For a first look at crystals that contain indium, the table shows the minimum direct gap, formation energy, mean nearest-neighbour distance and density of 12 of them, as calculated with PBEsol+D3(BJ) in SIESTA.

| crystal | structure | minimum direct gap (eV) | formation energy (eV/atom) | mean nearest-neighbour distance (Å) | density (g/cm³) |
|---|---|---|---|---|---|
| Ca2In2O5 | Ima2 | 1.102 | -2.34 | 2.1248 | 5.17 |
| Sr2In2O5 | Ima2 | 1.057 | -2.34 | 2.1626 | 5.83 |
| In2SeS | Cm | 0.522 | -0.54 | 2.5640 | 5.34 |
| In2PBr | Pmn2_1 | 1.074 | -0.33 | 2.6383 | 5.58 |
| Ga2InP3 | Imm2 | 1.449 | -0.27 | 2.3766 | 4.46 |
| AlIn2P3 | P3m1 | 1.369 | -0.24 | 2.4433 | 4.13 |
| GaInP2 | P3m1 | 0.710 | -0.20 | 2.4021 | 4.54 |
| GaIn3P4 | P-43m | 0.983 | -0.18 | 2.4368 | 4.70 |
| AlIn2SbAs2 | Imm2 | 0.157 | -0.13 | 2.5882 | 5.21 |
| AlInSbP | P-4m2 | 0.234 | -0.10 | 2.5284 | 4.59 |
| AlIn2Sb3 | P3m1 | 0.336 | 0.00 | 2.7243 | 5.36 |
| AlIn2Sb3 | I-4m2 | 0.420 | 0.00 | 2.7318 | 5.36 |

There is a tendency here: a larger minimum direct gap usually goes along with a lower formation energy. Here is one case that does not fit: the minimum direct gap is 1.449 eV for Ga2InP3 and 1.057 eV for Sr2In2O5, while the formation energy is -0.27 eV/atom for Ga2InP3 and -2.34 eV/atom for Sr2In2O5, so Ga2InP3 has the higher formation energy of the two. A similar minimum direct gap does not mean a similar formation energy: Sr2In2O5 and In2PBr have 1.057 eV and 1.074 eV, but -2.34 eV/atom and -0.33 eV/atom.